We ran PBE calculations in VASP for 10 point defects in crystals that contain tin, and the table gives their distance to the site's neighbours, change in volume per atom and density of states near the Fermi level.

```
crystal     crystal structure                                             defect  mean distance to neighbours (Å)  change in volume (%)  DOS within 0.4 eV of the Fermi level (states/eV per atom)
CuAg2Sn                P2_1/m  6.25% Pb, −1.2% biaxial strain in the (001) plane                             3.10                   3.3                                                       0.29
Ni4CuAgSn2               R-3m                                           6.25% Mn                             2.86                   1.1                                                       0.59
Ti2SnC               P6_3/mmc                                             25% Ta                             2.21                   0.8                                                       0.51
PtSn                NiAs type                                           6.25% Ag                             2.83                   0.7                                                       0.41
Zr2SnC               P6_3/mmc                                             25% Sc                             2.31                   0.3                                                       0.37
Sn                       Cmce                                           3.12% Pb                             3.41                   0.2                                                       0.53
Cu4SnN4                 P-43m                                            6.25% C                             2.05                   0.1                                                       0.72
La3Sn7                   Cmmm                                           7.14% In                             3.36                  -0.2                                                       0.55
ZnPtSn2                 P-3m1                         Fe-doped, cell of 36 atoms                             2.66                  -0.7                                                       0.48
Mg3Pd3Sn2                Pmm2                                           12.5% Al                             2.88                  -1.3                                                       0.31
```

For the density of states near the Fermi level, the two ends of the table are CuAg2Sn with 6.25% Pb at 0.29 states/eV per atom and Cu4SnN4 with 6.25% C at 0.72 states/eV per atom. Sorting the crystals by density of states near the Fermi level leaves the distances to the site's neighbours without a clear trend.